For 9 crystals of space group Pnnm, the volume per atom, lattice parameter c and band gap were obtained from PBEsol calculations carried out in CP2K 2026.2, and the results are compiled below.

```
crystal  volume per atom (Å³)  c (Å)  band gap (eV)
NiSb2                    21.5  3.857            0.0
FeSe2                    16.3  3.571            0.3
NiAs2                    16.2  3.546            0.0
PtSe2                    20.8  3.892            0.0
MnO2                      9.1  2.855            0.0
CaCl2                    27.3  4.161            5.4
PtO2                     10.7  3.157            0.6
PdSe2                    20.5  3.923            0.0
NiSe2                    17.6  3.647            0.0
```

The largest lattice parameter c is found for CaCl2 (4.161 Å), the smallest for MnO2 (2.855 Å). As a general tendency, crystals whose volume per atom is larger also have a larger lattice parameter c. An exception is provided by NiSb2 and PdSe2: NiSb2 has the larger volume per atom (21.5 Å³ against 20.5 Å³), yet its lattice parameter c is smaller (3.857 Å against 3.923 Å). The lattice parameter c neither rises nor falls consistently in the series NiSe2 3.647 Å, PdSe2 3.923 Å, PtSe2 3.892 Å, which differs only in one element taken from successive periods of the same group.